# Computed bulk modulus and band gap for a set of crystals that contain gallium

Calculations with LDA in the unnamed code give the bulk modulus and band gap of the 10 crystals that contain gallium listed below. Mean atomic masses are given by the formula of each crystal and are not results of the calculations.

```
crystal,structure,bulk modulus (GPa),mean atomic mass (u),band gap (eV)
Pt3Ga,Pm-3m,266,163.74,0.00
GaSb,Immm,66,95.74,0.00
YGa,Cmcm,78,79.31,0.00
Ga2Se3,Imm2,38,75.27,0.49
GaAs,I-4m2,83,72.32,0.00
GaAs,P4/mmm,77,72.32,0.00
InGaP2,R3m,78,61.62,0.68
Ga2S3,Imm2,40,47.13,1.37
InGaZnO4,R3m,188,44.85,1.32
GaN,I4mm,202,41.87,0.15
```

In general, the mean atomic mass is lower where the band gap is larger, though not in every case. Compare InGaP2 with GaN: a larger band gap for InGaP2 (0.68 eV against 0.15 eV) comes with a higher mean atomic mass (61.62 u against 41.87 u).